Band gaps of crystals that contain hafnium: calculated values

For 10 crystals that contain hafnium I computed the band gaps with LDA in SIESTA. The table gives the results. All structures come from an earlier relaxation with PBE. The mean atomic mass is taken from the formula and is not an output of the calculations.

| crystal | band gap (eV) | mean atomic mass (u) |
|---|---|---|
| Li8HfO6 (R-3) | 5.3 | 22.00 |
| HfSi4C5 (P3m1) | 1.0 | 35.09 |
| Sr2HfTiO6 (Fm-3m) | 2.4 | 49.76 |
| Sr2ZrHfO6 (P4/mcc) | 3.6 | 54.09 |
| Sr2ZrHfO6 (P4/mbm) | 3.6 | 54.09 |
| HfNbO4 (P-4m2) | 0.0 | 55.90 |
| HfWO5 (Pm) | 0.4 | 63.19 |
| Zr5Hf2N7 (R-3m) | 0.0 | 65.08 |
| Hf3WO8 (Cmmm) | 0.0 | 70.61 |
| HfTiPb2S6 (Pmm2) | 0.4 | 83.31 |

Averaged over the 3 crystals that contain strontium, the band gap is 3.2 eV, against 1.0 eV for the rest. Broadly, the band gap falls as the mean atomic mass rises across the table, though not in every case. This does not hold for Sr2ZrHfO6 (P4/mcc) and HfSi4C5. With 54.09 u against 35.09 u, Sr2ZrHfO6 (P4/mcc) has the higher mean atomic mass, yet its band gap is larger: 3.6 eV against 1.0 eV.